Longitudinal speed of sound and shear modulus computed for a set of crystals of space group Cmcm

This table records the longitudinal speed of sound and shear modulus obtained for 12 crystals of space group Cmcm. All values were calculated with PBEsol in the unnamed plane-wave code.

| crystal | longitudinal speed of sound (km/s) | shear modulus (GPa) |
|---|---|---|
| CsAg2I3 | 1.9 | 5 |
| RbAg2I3 | 2.0 | 6 |
| KAg2I3 | 2.1 | 6 |
| RbPbI3 | 2.1 | 6 |
| RbBF4 | 2.9 | 6 |
| MgAu2P | 3.2 | 23 |
| SrBiIO2 | 3.3 | 23 |
| SrBiBrO2 | 3.3 | 22 |
| ThRbCuS3 | 3.3 | 18 |
| ZrPb2 | 3.4 | 35 |
| YBiSeO2 | 4.1 | 35 |
| Al2Ru | 7.0 | 96 |

Crystals with a higher shear modulus mostly had a higher longitudinal speed of sound as well. Against this tendency, the longitudinal speed of sound of MgAu2P (3.2 km/s) was lower than that of ThRbCuS3 (3.3 km/s), even though its shear modulus was higher (23 GPa against 18 GPa).